Calculated band gap and mean nearest-neighbour distance for single layers

For 19 single layers, we calculated the band gap and mean nearest-neighbour distance with PBE+D3(BJ) in the unnamed plane-wave code, and the results are listed in the table.

```json
[
  {"crystal": "TaRhTe4", "band gap (eV)": 0.000, "mean nearest-neighbour distance (Å)": 2.695},
  {"crystal": "CdBr2", "band gap (eV)": 3.295, "mean nearest-neighbour distance (Å)": 2.799},
  {"crystal": "PtSn2Se2S4", "band gap (eV)": 1.434, "mean nearest-neighbour distance (Å)": 2.493},
  {"crystal": "Sb4Te4SeS", "band gap (eV)": 0.810, "mean nearest-neighbour distance (Å)": 2.831},
  {"crystal": "GaInTeS", "band gap (eV)": 1.561, "mean nearest-neighbour distance (Å)": 2.601},
  {"crystal": "NaTiWO4", "band gap (eV)": 0.000, "mean nearest-neighbour distance (Å)": 2.071},
  {"crystal": "PtSe2", "band gap (eV)": 1.356, "mean nearest-neighbour distance (Å)": 2.517},
  {"crystal": "TaS2", "band gap (eV)": 0.000, "mean nearest-neighbour distance (Å)": 2.472},
  {"crystal": "TaVS5", "band gap (eV)": 0.000, "mean nearest-neighbour distance (Å)": 2.235},
  {"crystal": "GeSeS", "band gap (eV)": 0.000, "mean nearest-neighbour distance (Å)": 2.472},
  {"crystal": "ZrTiTeSe3", "band gap (eV)": 0.000, "mean nearest-neighbour distance (Å)": 2.623},
  {"crystal": "CrTeO6", "band gap (eV)": 1.137, "mean nearest-neighbour distance (Å)": 1.725},
  {"crystal": "LaCeTe6", "band gap (eV)": 0.000, "mean nearest-neighbour distance (Å)": 3.167},
  {"crystal": "Sn4Se5S3", "band gap (eV)": 0.810, "mean nearest-neighbour distance (Å)": 2.648},
  {"crystal": "Pt2SnSe3S3", "band gap (eV)": 0.308, "mean nearest-neighbour distance (Å)": 2.511},
  {"crystal": "TiPdMoS6", "band gap (eV)": 0.000, "mean nearest-neighbour distance (Å)": 2.384},
  {"crystal": "Sb4Te2SeS3", "band gap (eV)": 0.716, "mean nearest-neighbour distance (Å)": 2.779},
  {"crystal": "InBiTe3", "band gap (eV)": 0.000, "mean nearest-neighbour distance (Å)": 2.986},
  {"crystal": "BiSb3Te5S", "band gap (eV)": 0.525, "mean nearest-neighbour distance (Å)": 2.774}
]
```

In this table there is no clear relation between band gap and mean nearest-neighbour distance.